### Crystals of space group Pmn2_1 compared by density and mean nearest-neighbour distance

Below are 17 crystals of space group Pmn2_1 with their density and mean nearest-neighbour distance. The values come from PET-OMat-S calculations in UPET. The mean atomic mass is fixed by the formula and is not an output of the calculations.

| crystal | density (g/cm³) | mean atomic mass (u) | mean nearest-neighbour distance (Å) |
|---|---|---|---|
| PtRu | 16.701 | 148.1 | 2.659 |
| AuIrGe2 | 12.775 | 133.6 | 2.507 |
| FeBiI | 8.826 | 130.6 | 2.644 |
| NiCuAuSn | 11.794 | 109.5 | 2.689 |
| PdPtSiGe | 10.442 | 100.6 | 2.485 |
| ScTaGa2 | 8.381 | 91.3 | 2.613 |
| Ge3Sn | 5.187 | 84.1 | 2.539 |
| HfNiSi2 | 8.569 | 73.3 | 2.466 |
| Zr2SiGe | 6.399 | 70.8 | 2.655 |
| AlNi2Sb | 7.457 | 66.5 | 2.477 |
| Ti2Ni2SiSn | 6.626 | 60.0 | 2.430 |
| Co2SeC | 7.171 | 52.2 | 2.004 |
| ZnCu2GeS4 | 4.289 | 49.2 | 2.289 |
| CoNiSi2 | 6.048 | 43.4 | 2.279 |
| MoSnO5 | 4.839 | 42.1 | 1.881 |
| CdSO4 | 4.414 | 34.7 | 1.621 |
| NbVO5 | 3.852 | 32.0 | 1.795 |

Where the mean nearest-neighbour distance is larger, the mean atomic mass is mostly higher too. Compare Zr2SiGe with AuIrGe2: the mean nearest-neighbour distance is 2.655 Å and 2.507 Å respectively, so Zr2SiGe has the larger mean nearest-neighbour distance, yet its mean atomic mass is lower (70.8 u against 133.6 u).

Ge3Sn and PdPtSiGe are a further exception. Ge3Sn has the larger mean nearest-neighbour distance (2.539 Å against 2.485 Å), yet its mean atomic mass of 84.1 u is lower than that of PdPtSiGe, which is 100.6 u. Of all the entries, NiCuAuSn has the largest mean nearest-neighbour distance, at 2.689 Å. The smallest is that of CdSO4, at 1.621 Å.